# Surface energy, minimum direct gap and electron affinity for a set of films with (001) faces that contain oxygen

The table below lists the surface energy, minimum direct gap and electron affinity of 10 films with (001) faces that contain oxygen, all calculated with r2SCAN in VASP.

<table>
<tr><th>crystal</th><th>crystal structure</th><th>film</th><th>surface energy (J/m²)</th><th>minimum direct gap (eV)</th><th>electron affinity (eV)</th></tr>
<tr><td>KTcO4(001)</td><td>I4_1/a</td><td>12.6 Å</td><td>0.199</td><td>3.7</td><td>4.18</td></tr>
<tr><td>BaGeO3(001)</td><td>P2_12_12_1</td><td>12.8 Å</td><td>0.419</td><td>4.2</td><td>1.33</td></tr>
<tr><td>LuVO4(001)</td><td>I4_1/a</td><td>11.0 Å</td><td>0.862</td><td>2.9</td><td>4.85</td></tr>
<tr><td>TaNO(001)</td><td>C2/m</td><td>12.8 Å</td><td>1.231</td><td>2.2</td><td>4.22</td></tr>
<tr><td>SrZrO3(001)</td><td>Pnma</td><td>8.6 Å</td><td>1.334</td><td>4.0</td><td>1.97</td></tr>
<tr><td>Ga2O3(001)</td><td>C2/m</td><td>11.3 Å</td><td>1.352</td><td>1.8</td><td>5.34</td></tr>
<tr><td>Th2CeO6(001)</td><td>Immm</td><td>17.5 Å</td><td>1.382</td><td>1.9</td><td>2.70</td></tr>
<tr><td>NbInO4(001)</td><td>P2/c</td><td>7.7 Å</td><td>1.425</td><td>3.1</td><td>3.79</td></tr>
<tr><td>Al2Ga2GeO8(001)</td><td>C2/m</td><td>7.6 Å</td><td>1.439</td><td>2.0</td><td>5.02</td></tr>
<tr><td>HfO2(001)</td><td>Pbca</td><td>15.2 Å</td><td>1.889</td><td>4.2</td><td>3.32</td></tr>
</table>

KTcO4(001) and TaNO(001) have nearly equal electron affinities, 4.18 eV and 4.22 eV, yet quite different minimum direct gaps, 3.7 eV and 2.2 eV. Crystals with a larger electron affinity tend to have a smaller minimum direct gap. Contrary to this tendency, KTcO4(001) has a larger electron affinity than Th2CeO6(001) (4.18 eV against 2.70 eV), while its minimum direct gap is larger (3.7 eV against 1.9 eV).